Crystals that contain silicon and their birefringence and volume per atom

Here we have 18 crystals that contain silicon, and for each one the table lists the birefringence and volume per atom, which we calculated with r2SCAN in the unnamed plane-wave code.

| crystal | structure | birefringence, extraordinary less ordinary index | volume per atom (Å³) |
|---|---|---|---|
| Ba2SiO4 | I4/mmm | -0.0429 | 13.981 |
| La2ZnSiO6 | R-3 | -0.0325 | 11.252 |
| Cd2SiO4 | I4/mmm | -0.0234 | 10.434 |
| ZnGa2SiN4 | I-42m | -0.0133 | 10.783 |
| SiGe5N8 | I-4 | -0.0044 | 10.963 |
| SiO2 | P4_12_12 | -0.0037 | 14.341 |
| SiF3 | Fm-3m | 0.0000 | 14.709 |
| Ba2TiSiO6 | Fm-3m | 0.0000 | 11.730 |
| SiO2 | Pa-3 | 0.0000 | 7.310 |
| SiO2 | P6_522 | 0.0047 | 17.979 |
| SiO2 | P6_222 | 0.0066 | 13.647 |
| SnSiO4 | I-4 | 0.0127 | 17.795 |
| MgZn3SiSnO8 | R3m | 0.0191 | 10.569 |
| LiGaSiSe4 | I-4 | 0.0472 | 24.860 |
| ZrSiO4 | I4_1/amd | 0.0518 | 10.948 |
| Si7GeC8 | P3m1 | 0.0536 | 10.524 |
| Mg2SiSnN4 | I-4 | 0.0832 | 12.178 |
| HfSiS4 | I4_1/amd | 0.2341 | 20.869 |

So here the birefringence doesn't follow the volume per atom in any obvious way. The 11 crystals that contain oxygen have a mean birefringence of -0.0007, and the rest have one of 0.0572. Among these crystals, HfSiS4 has the highest birefringence, 0.2341, while Ba2SiO4 has the lowest, -0.0429.